Crystals that contain magnesium compared by elastic constant C12, elastic constant C13, longitudinal speed of sound and Debye temperature

Calculations with SevenNet-0 in SevenNet give the elastic constant C12, elastic constant C13, longitudinal speed of sound and Debye temperature of the 9 crystals that contain magnesium collected in the table.

```
crystal	structure	C12 (GPa)	C13 (GPa)	longitudinal speed of sound (km/s)	elastic Debye temperature (K)
MgZnSe2	P3m1	39.15	32.8	4.29	243.2
MgZnSe2	R3m	36.55	31.9	4.33	246.2
Mg6TeSe5	P3m1	34.08	28.1	4.46	248.7
Mg2TeS	P3m1	33.19	27.3	4.54	250.6
MgCdO2	P-4m2	56.15	92.7	5.44	343.2
LiMg2Co3O8	R3m	74.91	53.5	5.74	454.3
MgGeN2	R-3m	136.09	81.6	7.71	654.7
MgO	wurtzite	90.52	82.0	7.81	577.3
Ca3MgO4	P4/mmm	58.48	63.2	7.83	644.6
```

Looking down the column for longitudinal speed of sound, we find the highest value for Ca3MgO4 (7.83 km/s) and the lowest for MgZnSe2 (P3m1) (4.29 km/s). Crystals with a higher longitudinal speed of sound mostly have a higher Debye temperature as well. Not every pair fits, however. For MgO and MgGeN2 the longitudinal speed of sound is 7.81 km/s and 7.71 km/s, and the Debye temperature is 577.3 K and 654.7 K, so the higher longitudinal speed of sound here goes with the lower Debye temperature. Averaged over the 3 crystals that contain selenium, the longitudinal speed of sound is 4.36 km/s. Over the remaining crystals it is 6.51 km/s.